## Table of Poisson's ratio, longitudinal speed of sound, maximum atomic spin moment and shear modulus for crystals that contain vanadium

Each row gives one of 9 crystals that contain vanadium, with the Poisson's ratio, longitudinal speed of sound, maximum atomic spin moment and shear modulus calculated with PBEsol in the unnamed plane-wave code.

```
crystal      structure  Poisson's ratio  longitudinal speed of sound (km/s)  max. spin moment of an atom (μB)  shear modulus (GPa)
VBe3O4           Pm-3m           0.2933                               9.595                             1.745                  109
VFeRu2         Heusler           0.3125                               6.324                             2.914                  108
ZrTiV2O8            P1           0.3758                               7.241                             0.893                   51
VCo2              Immm           0.3259                               6.538                             0.808                   95
Mg2VO3            Immm           0.2193                               8.704                             2.059                  119
VPtSi     half-Heusler           0.3847                               4.922                             1.375                   45
MgV2O4          spinel           0.3691                               7.435                             1.396                   50
VIrO4             Cmmm           0.3494                               6.885                             0.575                   92
TiVO4            I-4m2           0.3831                               7.694                             0.714                   46
```

The Poisson's ratio mostly falls as the shear modulus rises across the table. Compared with MgV2O4, ZrTiV2O8 has the higher shear modulus (51 GPa against 50 GPa) and still the higher Poisson's ratio (0.3758 against 0.3691). The highest shear modulus is found for Mg2VO3 and the lowest for VPtSi, with 119 GPa and 45 GPa.